**Calculated band gaps for crystals that contain zinc**

This page collects the band gaps of 9 crystals that contain zinc, as calculated with BLYP in Quantum ESPRESSO. Structures were not relaxed in these runs but taken from a prior relaxation with PBEsol. The mean atomic mass depends only on the formula, so it is not an outcome of the calculations.

| crystal | band gap (eV) | mean atomic mass (u) |
|---|---|---|
| MgZnCd2Te4 (Pmm2) | 1.2 | 103.11 |
| ZnWO3 (R-3c) | 0.0 | 59.44 |
| LiZnPSe4 (I-4) | 1.7 | 59.88 |
| ZnIn2Se4 (P-42m) | 0.9 | 87.27 |
| ZnIn2S4 (P-42m) | 1.5 | 60.47 |
| Zn3Ni2Cu (P4/mmm) | 0.0 | 62.85 |
| ZnCo (P6/mmm) | 0.0 | 62.16 |
| MgZn2Cd3O6 (Cm) | 0.6 | 49.02 |
| Cu2ZnSnS4 (I-4) | 0.2 | 54.93 |

We see no consistent pattern between the band gap and the mean atomic mass among these entries.

Calculations with BLYP generally underestimate band gaps compared with measurement.